Germanium vacancies in crystals that contain nitrogen and their maximum atomic spin moment and maximum gap near the Fermi level

We calculated the maximum atomic spin moment and maximum gap near the Fermi level of 7 germanium vacancies in crystals that contain nitrogen with PBE. The runs were done in CP2K. The table shows the results. The geometries used here were relaxed with another method, PBEsol.

\begin{tabular}{lrrrr}
\hline
crystal & crystal structure & defect & max. spin moment of an atom (μB) & max. gap near the Fermi level (eV) \\
\hline
Ge3Sn3N8 & Pm & Ge vacancy (site 1 of 3), cell of 27 atoms & 1.06 & 0.20 \\
Ge3N4 & P31c & Ge vacancy (site 2 of 2), cell of 27 atoms & 1.05 & 1.22 \\
SiGe5N8 & I-4 & Ge vacancy (site 2 of 2), cell of 27 atoms & 0.79 & 1.30 \\
Zr3Ge3N8 & R3 & Ge vacancy, cell of 27 atoms & 0.55 & 1.52 \\
Ge2SiN4 & I-42d & Ge vacancy, cell of 27 atoms & 0.76 & 1.65 \\
Si2GeN4 & I-42d & Ge vacancy, cell of 27 atoms & 0.70 & 2.24 \\
Si3Ge3N8 & Cc & Ge vacancy (site 3 of 3), cell of 27 atoms & 0.00 & 2.93 \\
\hline
\end{tabular}

The maximum atomic spin moment ranges from 0.00 μB for the Ge vacancy in Si3Ge3N8 to 1.06 μB for the Ge vacancy in Ge3Sn3N8. Crystals with a larger maximum gap near the Fermi level mostly have a smaller maximum atomic spin moment. The Ge vacancy in Ge2SiN4 is an exception. Its maximum gap near the Fermi level is larger than that of the Ge vacancy in Zr3Ge3N8 (1.65 eV against 1.52 eV). But its maximum atomic spin moment is larger: 0.76 μB against 0.55 μB. Among the crystals, 4 contain silicon. On average, their maximum atomic spin moment is 0.56 μB. The remaining crystals average 0.89 μB.